Results for carbon vacancies in crystals that contain nitrogen: maximum shift of a host atom and outward shift of the neighbours

Listed below are 9 carbon vacancies in crystals that contain nitrogen together with their maximum shift of a host atom and outward shift of the neighbours, as obtained from calculations with GFN1-xTB in tblite.

| crystal | crystal structure | defect | max. shift of a host atom (Å) | mean outward shift of neighbours (Å) |
|---|---|---|---|---|
| Ti4C3N | R-3m | C vacancy (site 2 of 2), cell of 31 atoms | 0.0 | 0.006 |
| Ti2CN | Amm2 | C vacancy (site 2 of 3), cell of 23 atoms | 0.0 | −0.015 |
| HfTi3C2N2 | Pmm2 | C vacancy (next to 6 Ti), cell of 31 atoms | 0.1 | −0.025 |
| Ti5C2N3 | C2/m | C vacancy, cell of 29 atoms | 0.0 | −0.026 |
| Ti3CN2 | P2_1/m | C vacancy, cell of 23 atoms | 0.0 | −0.027 |
| Ti4CN | Cmmm | C vacancy, cell of 23 atoms | 0.1 | −0.034 |
| Ti4CN3 | Cmmm | C vacancy, cell of 31 atoms | 0.1 | −0.048 |
| V4C3N | Pm-3m | C vacancy, cell of 31 atoms | 0.1 | −0.073 |
| V3CN2 | P-3m1 | C vacancy, cell of 23 atoms | 0.1 | −0.100 |

The largest outward shift of the neighbours in the table belongs to the C vacancy in Ti4C3N (0.006 Å), whereas the smallest outward shift of the neighbours is found for the C vacancy in V3CN2 (−0.100 Å). The maximum shift of a host atom and the outward shift of the neighbours show a broad tendency to run in opposite directions. Crystals with a larger maximum shift of a host atom mostly have a smaller outward shift of the neighbours. A counterexample is provided by the C vacancy in HfTi3C2N2 and the C vacancy in Ti3CN2. The former has the larger maximum shift of a host atom, 0.1 Å as opposed to 0.0 Å, but the larger outward shift of the neighbours, −0.025 Å as opposed to −0.027 Å.